Computed maximum atomic spin moment and gap between filled and empty levels for point defects in crystals that contain manganese

Listed below are 9 point defects in crystals that contain manganese together with their maximum atomic spin moment and gap between filled and empty levels. These quantities were computed at the LAK level, and VASP 6.6.1 was used for all calculations. Prior to these calculations, all structures were relaxed at the PBEsol level.

<table>
<tr><th>crystal</th><th>crystal structure</th><th>defect</th><th>max. spin moment of an atom (μB)</th><th>gap between filled and empty levels (eV)</th></tr>
<tr><td>MnS</td><td>R-3m</td><td>Se-doped, cell of 28 atoms</td><td>4.31</td><td>1.722</td></tr>
<tr><td>MnO</td><td>R-3m</td><td>O vacancy, cell of 27 atoms</td><td>4.46</td><td>1.521</td></tr>
<tr><td>MnWO4</td><td>P2/c</td><td>Mo-doped, cell of 24 atoms</td><td>4.41</td><td>0.752</td></tr>
<tr><td>MnSe</td><td>NiAs type</td><td>O interstitial, cell of 37 atoms</td><td>4.28</td><td>0.354</td></tr>
<tr><td>K2V2MnO7</td><td>P-42_1m</td><td>Zr-doped, cell of 24 atoms</td><td>4.26</td><td>0.354</td></tr>
<tr><td>TiMnO3</td><td>R3c</td><td>Mn vacancy, cell of 39 atoms</td><td>4.40</td><td>0.274</td></tr>
<tr><td>Mn2SeS</td><td>R-3m</td><td>Se vacancy, cell of 27 atoms</td><td>4.28</td><td>0.037</td></tr>
<tr><td>Li2MnO2</td><td>P-3m1</td><td>25% N</td><td>4.49</td><td>0.000</td></tr>
<tr><td>MnCr2O4</td><td>spinel</td><td>Bi-doped, cell of 28 atoms</td><td>4.37</td><td>0.000</td></tr>
</table>

For the crystals in the table, the gap between filled and empty levels gives no clear indication of the maximum atomic spin moment. The mean maximum atomic spin moment amounts to 4.40 μB for the 6 crystals that contain oxygen and to 4.29 μB for the others. The maximum atomic spin moment ranges from 4.26 μB for Zr-doped K2V2MnO7 to 4.49 μB for Li2MnO2 with 25% N.